### Table of density of states near the Fermi level, distance to the site's neighbours and change in volume per atom for point defects in crystals that contain niobium

In the following table you will find 21 point defects in crystals that contain niobium together with their density of states near the Fermi level, distance to the site's neighbours and change in volume per atom. All of these numbers were calculated with PBEsol in VASP.

```json
[
  {"crystal": "Ti4NbAl2C3", "crystal structure": "R3m", "defect": "25% V", "DOS within 0.4 eV of the Fermi level (states/eV per atom)": 0.4, "mean distance to neighbours (Å)": 2.04, "change in volume (%)": -3.1},
  {"crystal": "TaNbC2", "crystal structure": "P-6m2", "defect": "Ti-doped, cell of 32 atoms", "DOS within 0.4 eV of the Fermi level (states/eV per atom)": 0.4, "mean distance to neighbours (Å)": 2.13, "change in volume (%)": -0.5},
  {"crystal": "Nb2N", "crystal structure": "P-31m", "defect": "O-doped, cell of 27 atoms", "DOS within 0.4 eV of the Fermi level (states/eV per atom)": 0.5, "mean distance to neighbours (Å)": 2.16, "change in volume (%)": 0.1},
  {"crystal": "NbMoN2", "crystal structure": "P-6m2", "defect": "25% C", "DOS within 0.4 eV of the Fermi level (states/eV per atom)": 0.3, "mean distance to neighbours (Å)": 2.20, "change in volume (%)": 0.9},
  {"crystal": "Ti3NbC4", "crystal structure": "Pmmm", "defect": "25% B", "DOS within 0.4 eV of the Fermi level (states/eV per atom)": 0.2, "mean distance to neighbours (Å)": 2.21, "change in volume (%)": 2.6},
  {"crystal": "ZrNbO4", "crystal structure": "P-4m2", "defect": "Y-doped, cell of 24 atoms", "DOS within 0.4 eV of the Fermi level (states/eV per atom)": 0.4, "mean distance to neighbours (Å)": 2.23, "change in volume (%)": 1.8},
  {"crystal": "Ta2NbC3", "crystal structure": "I4/mmm", "defect": "B-doped, cell of 30 atoms", "DOS within 0.4 eV of the Fermi level (states/eV per atom)": 0.3, "mean distance to neighbours (Å)": 2.24, "change in volume (%)": 0.5},
  {"crystal": "Ti2Ta3Nb2C7", "crystal structure": "R3m", "defect": "14.3% B", "DOS within 0.4 eV of the Fermi level (states/eV per atom)": 0.3, "mean distance to neighbours (Å)": 2.24, "change in volume (%)": 1.4},
  {"crystal": "Hf4Nb2CN5", "crystal structure": "P-3m1", "defect": "20% O", "DOS within 0.4 eV of the Fermi level (states/eV per atom)": 0.3, "mean distance to neighbours (Å)": 2.27, "change in volume (%)": 0.2},
  {"crystal": "Nb3AsP2", "crystal structure": "Cm", "defect": "25% C", "DOS within 0.4 eV of the Fermi level (states/eV per atom)": 0.3, "mean distance to neighbours (Å)": 2.39, "change in volume (%)": -3.0},
  {"crystal": "Ta2Nb2CN3", "crystal structure": "Cm", "defect": "12.5% Bi", "DOS within 0.4 eV of the Fermi level (states/eV per atom)": 0.3, "mean distance to neighbours (Å)": 2.39, "change in volume (%)": 2.9},
  {"crystal": "Ba2NbFeO6", "crystal structure": "P4/mmm", "defect": "4.17% Cl", "DOS within 0.4 eV of the Fermi level (states/eV per atom)": 0.2, "mean distance to neighbours (Å)": 2.40, "change in volume (%)": 4.4},
  {"crystal": "NbB2", "crystal structure": "P6/mmm", "defect": "Ti-doped, +1.2% biaxial strain in the (0001) plane, cell of 24 atoms", "DOS within 0.4 eV of the Fermi level (states/eV per atom)": 0.3, "mean distance to neighbours (Å)": 2.41, "change in volume (%)": -0.6},
  {"crystal": "Zr3NbC4", "crystal structure": "R-3m", "defect": "Na-doped, cell of 32 atoms", "DOS within 0.4 eV of the Fermi level (states/eV per atom)": 0.3, "mean distance to neighbours (Å)": 2.42, "change in volume (%)": 0.5},
  {"crystal": "TaNbN", "crystal structure": "P31m", "defect": "11.1% Sb", "DOS within 0.4 eV of the Fermi level (states/eV per atom)": 0.4, "mean distance to neighbours (Å)": 2.44, "change in volume (%)": 1.5},
  {"crystal": "NbP", "crystal structure": "NiAs type", "defect": "12.5% O", "DOS within 0.4 eV of the Fermi level (states/eV per atom)": 0.4, "mean distance to neighbours (Å)": 2.47, "change in volume (%)": -2.7},
  {"crystal": "Nb4AsP3", "crystal structure": "Pmm2", "defect": "25% Zr, −2% biaxial strain in the (001) plane", "DOS within 0.4 eV of the Fermi level (states/eV per atom)": 0.5, "mean distance to neighbours (Å)": 2.62, "change in volume (%)": 3.3},
  {"crystal": "NbAl2Ni", "crystal structure": "I-4m2", "defect": "20% Ta", "DOS within 0.4 eV of the Fermi level (states/eV per atom)": 0.8, "mean distance to neighbours (Å)": 2.72, "change in volume (%)": 0.0},
  {"crystal": "TiNbAl6", "crystal structure": "C2/m", "defect": "5.56% Zn", "DOS within 0.4 eV of the Fermi level (states/eV per atom)": 0.4, "mean distance to neighbours (Å)": 2.79, "change in volume (%)": -0.3},
  {"crystal": "NbCo4Mo", "crystal structure": "F-43m", "defect": "Sc-doped, cell of 24 atoms", "DOS within 0.4 eV of the Fermi level (states/eV per atom)": 1.6, "mean distance to neighbours (Å)": 2.79, "change in volume (%)": 0.6},
  {"crystal": "TiNbAlC", "crystal structure": "P-3m1", "defect": "12.5% Zn", "DOS within 0.4 eV of the Fermi level (states/eV per atom)": 0.4, "mean distance to neighbours (Å)": 2.96, "change in volume (%)": 0.0}
]
```

The largest change in volume per atom in the table belongs to Ba2NbFeO6 with 4.17% Cl, at 4.4 %, and the smallest to Ti4NbAl2C3 with 25% V, at -3.1 %. As far as this table goes, the density of states near the Fermi level does not follow the change in volume per atom in any recognisable way.